### Point defects in crystals that contain selenium: calculated maximum gap near the Fermi level and maximum atomic spin moment

Calculated maximum gap near the Fermi level and maximum atomic spin moment of 9 point defects in crystals that contain selenium are collected in the table. All values were obtained with PBEsol in VASP 6.6.1.

| crystal | crystal structure | defect | max. gap near the Fermi level (eV) | max. spin moment of an atom (μB) |
|---|---|---|---|---|
| K6MnSe4 | P6_3mc | Se vacancy (7-fold site), cell of 43 atoms | 0.843 | 4.149 |
| NbSe2Br2 | – | Hf-doped, sheet, cell of 30 atoms | 0.545 | 0.540 |
| Mg5SeS4 | I-4m2 | 12.5% P | 2.311 | 0.293 |
| MgCdSeS | Pmm2 | P-doped, cell of 32 atoms | 1.095 | 0.223 |
| ZnSe | wurtzite | H interstitial, cell of 37 atoms | 0.473 | 0.219 |
| In2SeS | – | Sb-doped, sheet, cell of 32 atoms | 1.139 | 0.174 |
| Al2CdSe4 | spinel | 3.12% As | 1.141 | 0.145 |
| Ga4Se3S | – | Cd-doped, sheet, cell of 32 atoms | 1.462 | 0.124 |
| InTlSe2 | I4/mcm | 25% Mg | 0.231 | 0.102 |

The maximum gap near the Fermi level and the maximum atomic spin moment show no clear relation in this set. The largest maximum atomic spin moment in the set belongs to the Se vacancy in K6MnSe4, at 4.149 μB, while InTlSe2 with 25% Mg has the smallest maximum atomic spin moment, at 0.102 μB.